The table lists band gap, lattice parameter c, density and volume per atom for 9 crystals of space group P-3m1 that contain iodine. All values were calculated at the r2SCAN level with GPAW.

| crystal | band gap (eV) | c (Å) | density (g/cm³) | volume per atom (Å³) |
|---|---|---|---|---|
| CsKI2 | 4.40 | 9.079 | 3.4 | 51.4 |
| CsNaI2 | 4.16 | 8.781 | 3.8 | 44.8 |
| CsLiI2 | 4.02 | 8.644 | 4.0 | 40.6 |
| CsInI2 | 2.59 | 8.836 | 4.1 | 50.4 |
| Na2AgI3 | 3.13 | 10.986 | 4.6 | 32.0 |
| Sc3C2I | 0.65 | 9.633 | 4.6 | 17.1 |
| KAgI2 | 2.86 | 7.858 | 4.7 | 35.5 |
| Y3C2I | 0.64 | 10.402 | 5.5 | 21.0 |
| Lu3C2I | 0.70 | 10.102 | 9.7 | 19.3 |

The largest band gap in the table belongs to CsKI2, at 4.40 eV. The smallest belongs to Y3C2I, at 0.64 eV. Crystals with a larger band gap mostly have a lower density. Compare Na2AgI3 (band gap 3.13 eV, density 4.6 g/cm³) with CsInI2 (band gap 2.59 eV, density 4.1 g/cm³). Here the crystal with the larger band gap has the higher density. One element moves down its group in CsLiI2 4.02 eV, CsNaI2 4.16 eV, CsKI2 4.40 eV. Each step raises the band gap.